### Table of crystals that contain bismuth with their volume per atom and density

The table below lists the volume per atom and density of 10 crystals that contain bismuth, all calculated with PBE in Quantum ESPRESSO 7.5.

| crystal | volume per atom (Å³) | density (g/cm³) |
|---|---|---|
| SrLaBi (I4/mmm) | 36.96 | 6.5 |
| AlBiAsP (P3m1) | 28.35 | 5.0 |
| NiPdBi2 (P-3m1) | 21.53 | 11.2 |
| Sr2TaBiO6 (P4/mmm) | 15.64 | 7.0 |
| AgBiO3 (R-3) | 15.34 | 7.9 |
| TaBiO4 (Cmmm) | 14.52 | 8.7 |
| Sn2Bi2O7 (Fd-3m) | 14.14 | 8.2 |
| Sn4Bi3SbO14 (R-3m) | 14.03 | 7.8 |
| Ga3BiO7 (R3m) | 12.84 | 6.2 |
| LuAl2BiO6 (P4/mmm) | 10.39 | 8.5 |

NiPdBi2 has the highest density in the table (11.2 g/cm³), and AlBiAsP has the lowest density (5.0 g/cm³). The volume per atom and the density don't appear to be related in any obvious way here. Mean atomic mass in u divided by volume per atom in Å³, times 1.6605, gives the density in g/cm³. That's all density is.